Using MACE-MPA-0 in MACE, change in volume per atom and distance to the site's neighbours were calculated for 7 point defects in crystals that contain antimony, and the table gives the results.

| crystal | crystal structure | defect | change in volume (%) | mean distance to neighbours (Å) |
|---|---|---|---|---|
| Ga3Sb2As | Cmc2_1 | 16.7% Si | -0.97 | 2.5867 |
| AlIn3Sb2P2 | Cm | Ga-doped, cell of 32 atoms | 0.35 | 2.5636 |
| Al6SbAs5 | P3m1 | 5% Ge | 0.40 | 2.4818 |
| Th2SbN2 | I4/mmm | Bi-doped, −2% biaxial strain in the (001) plane, cell of 25 atoms | 0.73 | 3.8831 |
| CoSb3 | Im-3 | 25% Ni | 0.90 | 2.5807 |
| GaInSb2 | P-4m2 | 25% Sn | 3.00 | 2.8710 |
| ScSbO4 | Cmmm | Y-doped, cell of 24 atoms | 3.18 | 2.2310 |

In this table the change in volume per atom and the distance to the site's neighbours show no clear relation. The change in volume per atom is largest for Y-doped ScSbO4 (3.18 %) and smallest for Ga3Sb2As with 16.7% Si (-0.97 %).